## Crystals of three elements, with calculated net spin moment per atom and volume per atom

Values of net spin moment per atom and volume per atom for 10 crystals of three elements. They were calculated in VASP 6.6.1 with PBE+U.

```
crystal	net moment per atom (μB)	volume per atom (Å³)
Gd2ZnBi2 (Ibam)	2.934	29.11
GdRuGe (Pnma)	2.418	19.34
EuPdPb (Pnma)	2.377	26.14
CsCr4O8 (I4/m)	0.692	11.91
Lu2Mn2O7 (Fd-3m)	0.545	10.97
Ba4CrO6 (R-3c)	0.182	17.57
Zr2Fe4O9 (P3c1)	0.133	11.64
Na2Fe2F7 (Imm2)	0.091	13.63
CsCo3F10 (Pma2)	0.000	13.45
Li5CoF8 (R-3m)	0.000	10.32
```

For volume per atom, the top value is 29.11 Å³, for Gd2ZnBi2. The bottom value is 10.32 Å³, for Li5CoF8. There is a tendency here. Crystals with a larger net spin moment per atom usually have a larger volume per atom. An example that breaks the trend is Lu2Mn2O7, whose net spin moment per atom of 0.545 μB is larger than the 0.091 μB of Na2Fe2F7, but whose volume per atom of 10.97 Å³ is smaller than the 13.63 Å³ of Na2Fe2F7. Mean volume per atom: 13.02 Å³ for the 4 crystals that contain oxygen, 18.66 Å³ for the rest.